Given below are distance to the site's neighbours and change in volume per atom of 14 lead-doped crystals, as calculated with PET-OMat-S using UPET.

| crystal | crystal structure | defect | mean distance to neighbours (Å) | change in volume (%) |
|---|---|---|---|---|
| Al3Ga2InN6 | Cm | Pb-doped, cell of 48 atoms | 2.18 | 0.582 |
| Ga2In3N5 | Cm | Pb-doped, cell of 30 atoms | 2.23 | 1.280 |
| GaInN2 | P3m1 | Pb-doped, cell of 36 atoms | 2.27 | 2.710 |
| Ta2NbN3 | P-6 | Pb-doped, cell of 36 atoms | 2.41 | 2.896 |
| BiFeO3 | R3c | Pb-doped, cell of 30 atoms | 2.56 | -0.589 |
| Al2GaInP4 | P-42m | Pb-doped, cell of 32 atoms | 2.62 | 0.686 |
| FeNi3 | Cu3Au type | Pb-doped, cell of 32 atoms | 2.64 | 3.498 |
| GaIn4P5 | R3m | Pb-doped, cell of 30 atoms | 2.66 | 1.195 |
| Si2GeSn | Pm | Pb-doped, +1.5% biaxial strain in the (010) plane, cell of 32 atoms | 2.68 | 0.279 |
| SrSnS3 | Pnma | Pb-doped, cell of 40 atoms | 2.74 | 0.620 |
| Rh | fcc | Pb-doped, cell of 27 atoms | 2.78 | 2.309 |
| SrHfO3 | I4/mcm | Pb-doped, cell of 40 atoms | 2.80 | 0.226 |
| HfSiS | P4/nmm | Pb-doped, −1% biaxial strain in the (001) plane, cell of 24 atoms | 2.88 | 3.615 |
| Li3Al2 | R-3m | Pb-doped, cell of 35 atoms | 3.03 | 2.116 |

Knowing the distance to the site's neighbours of a crystal here says little about its change in volume per atom.